None of the values below were measured. The density and mean nearest-neighbour distance of these 11 crystals that contain sodium were calculated with PBE in SIESTA 5.4.2. Unlike the other columns, the mean atomic mass needs no calculation, since the formula alone fixes it.

| crystal | density (g/cm³) | mean atomic mass (u) | mean nearest-neighbour distance (Å) |
|---|---|---|---|
| NaAg4Bi2 (R-3m) | 8.85 | 125 | 2.953 |
| Cs2NaYBr6 (Fm-3m) | 3.91 | 86 | 3.035 |
| K3NaAg8 (P3m1) | 5.71 | 84 | 3.102 |
| NaWO3 (cubic perovskite) | 7.03 | 51 | 2.122 |
| NaCu2 (P6/mmm) | 5.37 | 50 | 2.600 |
| Na6ZnGa2 (R-3m) | 2.34 | 38 | 2.923 |
| NaNbO3 (R3m) | 4.27 | 33 | 2.037 |
| Na6LiAgS4 (C2/m) | 2.22 | 32 | 2.588 |
| Na2Be3S4 (P-6m2) | 1.84 | 22 | 2.226 |
| NaCdC12 (P6/mmm) | 2.43 | 20 | 1.710 |
| Na4HF3 (Pm-3m) | 2.34 | 19 | 2.370 |

K3NaAg8 tops the list for mean nearest-neighbour distance with 3.102 Å, while NaCdC12 comes last with 1.710 Å. Where the mean nearest-neighbour distance is larger, the mean atomic mass is mostly higher too. Na6LiAgS4 and NaWO3 go against this tendency. Na6LiAgS4 has the larger mean nearest-neighbour distance (2.588 Å against 2.122 Å), yet its mean atomic mass is lower than that of NaWO3: 32 u compared with 51 u. The comparison of Na4HF3 with NaNbO3 runs against the trend as well. Although Na4HF3 has the larger mean nearest-neighbour distance (2.370 Å versus 2.037 Å), the mean atomic mass of Na4HF3, at 19 u, is lower than the 33 u found for NaNbO3. Although NaAg4Bi2 and Na6ZnGa2 share nearly the same mean nearest-neighbour distance (2.953 Å and 2.923 Å), they differ clearly in mean atomic mass, with 125 u and 38 u.